Below you'll find band gaps of 7 crystals that contain nitrogen, as calculated with PBE0+D3(BJ) in the unnamed code. All calculations start from structures already relaxed with PBE. Unlike the other columns, the mean atomic mass follows from the formula alone.

```
crystal,structure,mean atomic mass (u),band gap (eV)
Si3N4,P6_3/m,20.0,6.454
Sc2AlGa3N6,Cm,34.2,3.805
Ge3N4,P6_3/m,39.1,4.040
YSc2Ga3N6,Cm,39.3,2.677
Sc2Ga3InN6,Cm,41.5,2.884
Y2ScInN4,I-4m2,49.2,2.480
TaNb2N3,Cm,68.1,1.312
```

By and large, the band gap is smaller for crystals whose mean atomic mass is higher. Not every crystal follows the trend. For Ge3N4 the mean atomic mass is 39.1 u, higher than the 34.2 u of Sc2AlGa3N6, and still its band gap (4.040 eV) is larger than that of Sc2AlGa3N6 (3.805 eV). Of all entries, Si3N4 shows the largest band gap, 6.454 eV, and TaNb2N3 the smallest, 1.312 eV.